Calculated density of states near the Fermi level and Poisson's ratio for crystals that contain palladium

Below are the density of states near the Fermi level and Poisson's ratio of 6 crystals that contain palladium, all computed with r2SCAN using VASP 6.6.1.

```
crystal    structure  DOS within 0.2 eV of the Fermi level (states/eV per atom)  Poisson's ratio
PdTe       rock salt                                                      0.574           0.3809
Al3Pd5          Cmmm                                                      0.332           0.3268
SrPd2    cubic Laves                                                      0.373           0.3294
SrPd2O6        P-31m                                                      1.073           0.3457
PdTe     zinc blende                                                      0.793           0.4779
PdSi            Pmmn                                                      0.227           0.3395
```

Density of states near the Fermi level and Poisson's ratio mostly rise together: a higher density of states near the Fermi level usually means a higher Poisson's ratio. One exception is Al3Pd5 compared with PdSi: a higher density of states near the Fermi level (0.332 states/eV per atom against 0.227 states/eV per atom), but a lower Poisson's ratio (0.3268 against 0.3395). Of all entries, SrPd2O6 has the highest density of states near the Fermi level (1.073 states/eV per atom) and PdSi the lowest density of states near the Fermi level (0.227 states/eV per atom).